The table lists the maximum atomic spin moment and density of states near the Fermi level of 18 films that contain cobalt, calculated with optB86b-vdW in VASP. Geometries were taken from a prior relaxation with PBEsol.

```
crystal         crystal structure                     film  max. spin moment of an atom (μB)  DOS within 0.2 eV of the Fermi level (states/eV per atom)
MnCo(110)               CsCl type                    4.0 Å                               2.9                                                      1.601
CoRh(11-20)                  R-3m                    7.8 Å                               1.9                                                      1.560
CoRu(001)                    Cmcm                   11.7 Å                               1.2                                                      1.482
Mn2Fe2Co(110)                C2/m                   11.1 Å                               2.5                                                      1.478
FeCo2Ru(010)                    –   8 Å, Ru at the surface                               2.5                                                      1.361
CoAg(11-20)               WC type                    9.3 Å                               1.7                                                      1.217
CoCu(11-20)               WC type                    8.6 Å                               1.7                                                      1.081
AlCo2Cu(001)                 C2/c                    8.3 Å                               1.3                                                      1.047
Co4Pd3(100)                  C2/m                   15.6 Å                               1.9                                                      1.043
Co3B(100)                    Pnma                    7.6 Å                               1.6                                                      1.020
FeCo(010)                       –   8 Å, Fe at the surface                               2.8                                                      1.018
AlFeCo2(010)                    –   8 Å, Al at the surface                               2.3                                                      0.960
Al2Co3Ag(001)                   –  12 Å, Ag at the surface                               1.3                                                      0.942
FeCo2NiB2(110)               Fmm2                    7.2 Å                               2.5                                                      0.937
AlCo(001)                       –  12 Å, Al at the surface                               0.5                                                      0.870
MnAl2Co(110)                    –   8 Å, Al at the surface                               2.8                                                      0.833
MnAlCoSn(110)                   –   8 Å, Sn at the surface                               2.4                                                      0.712
LaCo2As2(101)              I4/mmm                   11.2 Å                               0.7                                                      0.630
```

Here the maximum atomic spin moment shows no consistent relation to the density of states near the Fermi level. Averaged over the 4 crystals that contain manganese, the maximum atomic spin moment is 2.6 μB. For the rest it is 1.7 μB.